The values of minimum direct gap and mean nearest-neighbour distance in this table are calculated, not measured. They come from vdW-DF2 runs in SIESTA for 12 crystals that contain zinc.

| crystal | minimum direct gap (eV) | mean nearest-neighbour distance (Å) |
|---|---|---|
| Zn2P2O7 (C2/m) | 3.934 | 1.66 |
| ZnBe3O4 (Amm2) | 3.746 | 1.70 |
| ZnSiO3 (C2/m) | 2.605 | 1.80 |
| Zn2As2O7 (C2/m) | 1.462 | 1.82 |
| Ta2Zn2O7 (C2/m) | 3.455 | 1.91 |
| Mg3Zn5O8 (Cm) | 1.770 | 2.00 |
| Mg3Zn5O8 (C2) | 1.775 | 2.00 |
| Mg3Zn5O8 (Amm2) | 1.759 | 2.00 |
| Mg2Zn3O5 (R3m) | 1.487 | 2.02 |
| ZnO (zinc blende) | 0.858 | 2.04 |
| ZnSnO2 (P4mm) | 2.006 | 2.14 |
| Zn3CdSe2S2 (P3m1) | 0.383 | 2.49 |

Crystals with a larger minimum direct gap mostly have a smaller mean nearest-neighbour distance. The tendency has exceptions. ZnSnO2 has a larger minimum direct gap than Zn2As2O7, at 2.006 eV against 1.462 eV. Yet its mean nearest-neighbour distance is larger, at 2.14 Å against 1.82 Å. The largest mean nearest-neighbour distance here is 2.49 Å, for Zn3CdSe2S2. The smallest is 1.66 Å, for Zn2P2O7.